We begin with a table of 9 crystals of space group P4/mmm that contain platinum, giving the bulk modulus, volume per atom and Debye temperature of each as calculated with PBEsol in the program VASP.

<table>
<tr><th>crystal</th><th>bulk modulus (GPa)</th><th>volume per atom (Å³)</th><th>elastic Debye temperature (K)</th></tr>
<tr><td>HgPt</td><td>178.58</td><td>17.264</td><td>190</td></tr>
<tr><td>CdPt</td><td>169.61</td><td>16.724</td><td>253</td></tr>
<tr><td>Al4CuPt</td><td>118.16</td><td>16.674</td><td>356</td></tr>
<tr><td>Pt2SeS</td><td>163.51</td><td>16.595</td><td>218</td></tr>
<tr><td>AlPt5P</td><td>249.52</td><td>14.766</td><td>309</td></tr>
<tr><td>NbCu2Pt</td><td>193.89</td><td>14.127</td><td>199</td></tr>
<tr><td>ZnPt</td><td>205.18</td><td>13.981</td><td>304</td></tr>
<tr><td>NbCo2Pt</td><td>266.69</td><td>12.847</td><td>474</td></tr>
<tr><td>BeNiPt2</td><td>242.69</td><td>12.171</td><td>340</td></tr>
</table>

No crystal in the table exceeds the bulk modulus of NbCo2Pt, which is 266.69 GPa, and none falls below that of Al4CuPt, which is 118.16 GPa. The bulk modulus and the volume per atom broadly move in opposite directions: the crystals with a higher bulk modulus are, for the most part, those with a smaller volume per atom. Compare HgPt with Al4CuPt. The bulk modulus of HgPt is higher (178.58 GPa against 118.16 GPa), while its volume per atom is larger (17.264 Å³ against 16.674 Å³). Likewise, AlPt5P has a higher bulk modulus than ZnPt (249.52 GPa and 205.18 GPa respectively), while its volume per atom is larger (14.766 Å³ and 13.981 Å³). The series ZnPt 205.18 GPa, CdPt 169.61 GPa, HgPt 178.58 GPa shows no steady trend in the bulk modulus as one element is replaced by the next one down its group.